# Change in volume per atom and density of states near the Fermi level of point defects in crystals that contain tungsten

What this table holds is the change in volume per atom and density of states near the Fermi level of 8 point defects in crystals that contain tungsten. None of it is measured: every value comes from r2SCAN calculations run in the unnamed plane-wave code.

```
crystal  crystal structure                      defect  change in volume (%)  DOS within 0.4 eV of the Fermi level (states/eV per atom)
WB                I4_1/amd                      25% Ta                   2.0                                                       0.29
RuWO4              P-42_1m   F-doped, cell of 24 atoms                   1.8                                                       0.24
TaW3Si8             I4/mmm  Ga-doped, cell of 24 atoms                   0.8                                                       0.24
WMoC2                 Pmm2                    12.5% Nb                   0.7                                                       0.21
W3Mo2               I4/mmm  Ta-doped, cell of 25 atoms                   0.5                                                       0.44
WMoN2                P-3m1  Nb-doped, cell of 36 atoms                   0.4                                                       0.43
W                    Pm-3n                    12.5% Ti                  −0.1                                                       0.63
TaWMo                 I4mm  Ti-doped, cell of 27 atoms                  −0.4                                                       0.44
```

On the whole, the larger the change in volume per atom, the lower the density of states near the Fermi level, as a rule rather than without fail. Compare WB with 25% Ta with WMoC2 with 12.5% Nb. The change in volume per atom is larger for WB with 25% Ta (2.0 % against 0.7 %), but the density of states near the Fermi level of WB with 25% Ta is higher (0.29 states/eV per atom against 0.21 states/eV per atom). If you run down the column, W with 12.5% Ti has the highest density of states near the Fermi level at 0.63 states/eV per atom, and WMoC2 with 12.5% Nb has the lowest at 0.21 states/eV per atom.